The table below lists the density, minimum direct gap and volume per atom of 7 crystals of space group I-42d, as calculated with r2SCAN+D3(BJ) in VASP. It should be kept in mind that the mean atomic mass depends only on the formula and is not a computed result.

| crystal | density (g/cm³) | mean atomic mass (u) | minimum direct gap (eV) | volume per atom (Å³) |
|---|---|---|---|---|
| AlAuTe2 | 6.751 | 119.8 | 0.811 | 29.464 |
| AlAuSe2 | 6.664 | 95.5 | 0.672 | 23.790 |
| AlAuS2 | 5.847 | 72.0 | 1.330 | 20.452 |
| MgCdTe2 | 4.804 | 98.0 | 2.170 | 33.864 |
| GeS2 | 3.244 | 45.6 | 3.176 | 23.330 |
| MgSiN2 | 3.202 | 20.1 | 4.274 | 10.423 |
| SiS2 | 2.371 | 30.7 | 3.521 | 21.528 |

The volume per atom and the mean atomic mass are seen to rise together in most cases, so that crystals with a larger volume per atom tend to show a higher mean atomic mass. Exceptions do occur. For MgCdTe2, a volume per atom of 33.864 Å³ is found together with a mean atomic mass of 98.0 u, and for AlAuTe2, a volume per atom of 29.464 Å³ together with a mean atomic mass of 119.8 u. Thus MgCdTe2 has the larger volume per atom, but its mean atomic mass is lower. Although the volume per atom is almost equal for AlAuSe2 (23.790 Å³) and GeS2 (23.330 Å³), a clear difference in mean atomic mass is found, 95.5 u compared with 45.6 u.